This entry collects the density, volume per atom and formation energy of 10 crystals that contain arsenic. All values come from PET-OMAD-S calculations run in UPET.

```
crystal       structure  density (g/cm³)  volume per atom (Å³)  formation energy (eV/atom)
TaWMo3As5          P3m1             10.6                 16.02                       −0.27
Pd2BiAs           P-6m2             10.5                 19.64                       −0.26
VAs                Pnma              7.1                 14.71                       −0.55
MgScTaAs           Pmmn              6.6                 20.30                       −0.13
In2BAs3            Imm2              5.7                 22.48                        0.02
In3CuAs2Se2       P-4m2              5.7                 26.14                       −0.29
In3SbAsP             Cm              5.4                 29.15                       −0.14
Sr6BiAsN2         Fm-3m              5.2                 26.64                       −0.95
Al8Bi2Sb3As3       Fmm2              4.7                 27.26                       −0.15
Al3SbAsP           Imm2              3.6                 23.91                       −0.33
```

On the whole, the density runs against the volume per atom. Where the volume per atom is larger, the density is usually lower. Not every pair follows it, however. For In3SbAsP the volume per atom is 29.15 Å³ and for Al3SbAsP it is 23.91 Å³, so In3SbAsP has the larger volume per atom, but its density of 5.4 g/cm³ is higher than the 3.6 g/cm³ found for Al3SbAsP. Each atom of In3SbAsP takes up more room than in Al3SbAsP, yet In3SbAsP is denser. The explanation is the mean atomic mass, which is 95 u for In3SbAsP and only 51 u for Al3SbAsP. A mean density of 4.6 g/cm³ is found for the 3 crystals that contain antimony, compared with 7.3 g/cm³ for all other entries. At 10.6 g/cm³, the density of TaWMo3As5 is the highest listed, whereas that of Al3SbAsP, at 3.6 g/cm³, is the lowest.